Table of calculated quasiparticle mass enhancement, maximum lasting d-shell moment and band gap: crystals that contain oxygen

This table gives calculated values, not measured ones: the quasiparticle mass enhancement, maximum lasting d-shell moment and band gap of 16 crystals that contain oxygen, obtained with PBEsol+DMFT in w2dynamics. A relaxation with r2SCAN precedes these calculations and supplies the crystal structures. The DMFT results are for the paramagnetic state at 600 K. These results do not establish that every crystal listed can be synthesised. Some are known only as calculated structures.

| crystal | mass enhancement | max. lasting moment of a d shell (μB) | band gap (eV) |
|---|---|---|---|
| GaMoO4 (Cmmm) | 1.2 | 0.219 | 0.0 |
| LaNiO3 (R-3c) | 2.6 | 0.544 | 0.0 |
| SrCu3O4 (Cmmm) | 3.4 | 0.472 | 0.0 |
| BaSrCuO3 (Pmmn) | 1.6 | 0.286 | 0.0 |
| IrRuO4 (I4_1md) | 1.3 | 0.344 | 0.0 |
| Ca2Ti2O5 (P4/mmm) | 1.3 | 0.150 | 0.0 |
| Ca2LiRuO6 (I4/m) | 1.3 | 0.515 | 0.0 |
| SrCa5V4O14 (Amm2) | 1.6 | 0.481 | 0.0 |
| Nb4O5 (P4_2/nmc) | 1.1 | 0.090 | 0.0 |
| NiAsO4 (I4_1md) | 3.4 | 0.844 | 0.0 |
| ZrTi5O6 (P-62m) | 1.2 | 0.030 | 0.0 |
| Co2CuPtO4 (P2/m) | 1.2 | 0.221 | 0.0 |
| BaSrZrNbO6 (F-43m) | 1.3 | 0.270 | 0.0 |
| PdRhO2 (R-3m) | 1.3 | 0.085 | 0.0 |
| CaVO3 (Pnma) | 1.7 | 0.429 | 0.0 |
| Al3WMo2O12 (C2/m) | 1.5 | 0.310 | 0.0 |

Ranking the crystals by quasiparticle mass enhancement and by maximum lasting d-shell moment gives broadly similar orders, with a larger quasiparticle mass enhancement usually meaning a larger maximum lasting d-shell moment. The tendency does not hold between BaSrCuO3 and Ca2LiRuO6: the quasiparticle mass enhancement is 1.6 for BaSrCuO3 and 1.3 for Ca2LiRuO6, but the maximum lasting d-shell moment is 0.286 μB for BaSrCuO3 and 0.515 μB for Ca2LiRuO6, so BaSrCuO3 has the smaller maximum lasting d-shell moment. ZrTi5O6 marks the lower end of the maximum lasting d-shell moment values with 0.030 μB, and NiAsO4 the upper end with 0.844 μB.